# Computed mean nearest-neighbour distance, minimum direct gap, surface energy and ionisation energy of selected films with (11-20) faces that contain phosphorus

Listed here are 20 films with (11-20) faces that contain phosphorus together with their mean nearest-neighbour distance, minimum direct gap, surface energy and ionisation energy. The values come from r2SCAN calculations run in VASP 6.6.1.

```
crystal	crystal structure	film	mean nearest-neighbour distance (Å)	minimum direct gap (eV)	surface energy (J/m²)	ionisation energy (eV)
B3AsP2(11-20)	P3m1	9.8 Å	1.946	1.1	1.839	5.598
Ga2PN(11-20)	R3m	3.5 Å	1.961	2.8	0.470	5.930
Al2InPN2(11-20)	P3m1	6.9 Å	1.963	0.8	0.879	5.138
AlP(11-20)	wurtzite	3.9 Å	2.286	2.8	0.803	6.211
Al2GaAsP2(11-20)	P3m1	3.9 Å	2.303	2.5	0.731	6.045
GaP(11-20)	wurtzite	7.7 Å	2.316	2.2	0.800	5.779
Ga2AsP(11-20)	R3m	3.9 Å	2.318	2.3	0.623	5.645
AlGa4P5(11-20)	R3m	5.8 Å	2.333	0.8	1.000	5.716
Al3In2P5(11-20)	R3m	4.0 Å	2.346	2.5	0.684	6.034
Al2AsP(11-20)	R3m	5.9 Å	2.360	0.6	0.997	5.652
AlGaIn3P5(11-20)	R3m	4.0 Å	2.370	2.4	0.613	5.827
GaInP2(11-20)	R3m	10.0 Å	2.391	1.6	0.732	5.461
AlTlAsP(11-20)	P3m1	10.3 Å	2.450	0.9	0.428	5.120
Al2In3As3P2(11-20)	R3m	6.2 Å	2.451	1.0	0.758	5.503
SrZn2P2(11-20)	P-3m1	8.1 Å	2.507	1.6	0.738	4.001
InP(11-20)	wurtzite	8.4 Å	2.517	1.9	0.639	5.613
CaCd2P2(11-20)	P-3m1	4.3 Å	2.626	1.4	0.776	4.799
Ca2PI(11-20)	R-3m	17.2 Å	2.930	1.7	0.783	3.950
Ba2TlPCl2(11-20)	P-6m2	4.4 Å	3.013	0.7	0.360	2.983
Ba2PCl(11-20)	R-3m	9.2 Å	3.075	1.5	0.618	3.015
```

The ionisation energy is highest for AlP(11-20) and lowest for Ba2TlPCl2(11-20), with values of 6.211 eV and 2.983 eV. On the whole, the mean nearest-neighbour distance and the ionisation energy move in opposite directions: a larger mean nearest-neighbour distance mostly goes with a lower ionisation energy. For Al3In2P5(11-20) and B3AsP2(11-20), the relation is reversed. The mean nearest-neighbour distance of Al3In2P5(11-20) is larger (2.346 Å against 1.946 Å), but its ionisation energy is higher (6.034 eV against 5.598 eV).